### Formation energy and mean nearest-neighbour distance across crystals that contain indium

For 14 crystals that contain indium, the table gives the formation energy and mean nearest-neighbour distance as calculated with MACE-MPA-0+D3(BJ) in MACE. The mean atomic mass follows from the formula alone and is not a result of the calculations.

```
crystal            mean atomic mass (u)  formation energy (eV/atom)  mean nearest-neighbour distance (Å)
In2PN (P3m1)                       68.7                        0.02                                 2.29
GaIn2Sb2As (Cm)                   103.0                       -0.11                                 2.60
In4SbAsP2 (P-42m)                  89.7                       -0.12                                 2.62
In8As7P (I-42m)                    92.1                       -0.18                                 2.62
GaInP2 (Pmn2_1)                    61.6                       -0.27                                 2.41
Al3InAs4 (Cc)                      61.9                       -0.35                                 2.47
Ga2InN3 (Cm)                       49.4                       -0.38                                 1.97
Al2InAsP2 (Imm2)                   50.9                       -0.41                                 2.40
AlInSe3 (R32)                      75.7                       -0.63                                 2.58
Ga3InS4 (Cm)                       56.5                       -0.68                                 2.37
Sc2AlInN4 (Pmm2)                   36.0                       -1.29                                 2.16
Y3InN4 (C2/c)                      54.7                       -1.38                                 2.39
AlIn3Cu4O8 (C2/m)                  47.1                       -1.47                                 1.92
NbInO4 (Pban)                      45.3                       -2.30                                 1.97
```

In2PN has the highest formation energy in the table (0.02 eV/atom), and NbInO4 has the lowest formation energy (-2.30 eV/atom). A higher formation energy largely goes together with a higher mean atomic mass, though not for every pair of crystals.

In2PN departs from this trend: its formation energy is higher than that of In8As7P (0.02 eV/atom against -0.18 eV/atom), yet its mean atomic mass is lower (68.7 u against 92.1 u). For the 5 crystals that contain phosphorus, we find a mean formation energy of -0.19 eV/atom. The remaining crystals average -0.95 eV/atom.

The results do not reveal which of these crystals can be produced. Several of them remain purely theoretical.